Calculated density of states near the Fermi level, work function and net spin moment per atom of films with (111) faces

Each row gives density of states near the Fermi level, work function and net spin moment per atom for one of 6 films with (111) faces. The values come from RPBE calculations in SIESTA. The crystal structures were relaxed beforehand with PBE.

| crystal | crystal structure | film | DOS within 0.2 eV of the Fermi level (states/eV per atom) | work function (eV) | net moment per atom (μB) |
|---|---|---|---|---|---|
| MnBe3B2(111) | – | 11 Å, Mn at the surface | 0.514 | 3.107 | 0.514 |
| VNi2Cu3(111) | – | 13 Å, V at the surface | 0.720 | 3.478 | 0.379 |
| TaNi2Cu3(111) | – | 13 Å, Ta at the surface | 0.834 | 3.180 | 0.160 |
| Ni2Cu3Pt(111) | – | 13 Å, Pt at the surface | 1.006 | 5.093 | 0.197 |
| MnPt3(111) | Cu3Au type | 6.8 Å | 1.022 | 4.949 | 1.165 |
| InNi3(111) | Cu3Au type | 8.6 Å | 1.101 | 4.234 | 0.229 |

A larger work function tends to go with a higher density of states near the Fermi level. This is a tendency, not a strict rule. Ni2Cu3Pt(111) and InNi3(111) go against this tendency. Ni2Cu3Pt(111) has the larger work function of the two (5.093 eV against 4.234 eV). Yet its density of states near the Fermi level is lower: 1.006 states/eV per atom against 1.101 states/eV per atom. For Ni2Cu3Pt(111) the work function is 5.093 eV, the largest value here. For MnBe3B2(111) it is 3.107 eV, the smallest value.